### Calculated density, mean nearest-neighbour distance, formation energy and band gap of crystals of space group Cm that contain oxygen

Listed below are 10 crystals of space group Cm that contain oxygen with their density, mean nearest-neighbour distance, formation energy and band gap, as obtained from r2SCAN+rVV10 calculations in VASP. These results do not indicate whether every crystal listed can be made. Some of them exist only on paper.

```
crystal  density (g/cm³)  mean nearest-neighbour distance (Å)  formation energy (eV/atom)  band gap (eV)
CdSn5O6             6.58                                 2.17                     -1.4338           0.40
Sn8TeO7             5.48                                 2.17                     -1.1522           1.11
BaSn3O4             6.41                                 2.15                     -1.6563           0.99
Sn3PbO4             7.31                                 2.15                     -1.2956           1.62
SrSn3O4             6.05                                 2.15                     -1.6873           0.92
Cd3GeO4             7.21                                 2.08                     -1.2357           0.00
Mg3GeO4             4.12                                 1.99                     -2.4641           2.58
NaCNO               2.04                                 1.49                     -1.0553           5.09
AgCNO               4.57                                 1.45                     -0.2826           2.55
CuCNO               3.54                                 1.37                     -0.3136           2.51
```

Across the table, the density ranges from 2.04 g/cm³ for NaCNO to 7.31 g/cm³ for Sn3PbO4. A higher density mostly goes with a smaller band gap in this set. Against the trend, Sn3PbO4, although its density (7.31 g/cm³) is higher than that of SrSn3O4 (6.05 g/cm³), has a band gap of 1.62 eV, which is larger than the 0.92 eV of SrSn3O4. Among the 3 crystals that contain carbon, the density averages 3.38 g/cm³. The other crystals average 6.17 g/cm³.